Crystals of space group Fm-3m that contain fluorine, computed lattice parameters a

For 13 crystals of space group Fm-3m that contain fluorine, the lattice parameters a were calculated in VASP 6.6.1 with LDA. The results are tabulated here. Mean atomic mass: from the formula, not computed.

```
crystal    a (Å)  mean atomic mass (u)
K2LiAlF6    7.64                  22.6
ZrF6        7.48                  29.3
K3YF6       9.05                  32.0
Rb2NbF6     8.34                  42.0
K2LiAsF6    7.98                  27.4
CaPbF6      8.50                  45.2
Na3ScF6     8.12                  22.8
SiH8N2F6    7.87                  10.5
TlCuF6      7.94                  47.7
Cs3BiF6     9.82                  72.2
MgZrF6      7.86                  28.7
Cs2YTlF6    9.38                  67.3
Rb2LiNbF6   8.12                  38.5
```

Cs3BiF6 has the largest lattice parameter a in the table (9.82 Å), and ZrF6 has the smallest lattice parameter a (7.48 Å). In most cases, the lattice parameter a is larger where the mean atomic mass is higher.

One case against the trend: for TlCuF6 the mean atomic mass is 47.7 u and the lattice parameter a is 7.94 Å, for K3YF6 the mean atomic mass is 32.0 u and the lattice parameter a is 9.05 Å. The higher mean atomic mass here comes with the smaller lattice parameter a. Likewise, ZrF6 has a higher mean atomic mass than Na3ScF6 (29.3 u, 22.8 u), and still its lattice parameter a of 7.48 Å is smaller than the 8.12 Å found for Na3ScF6.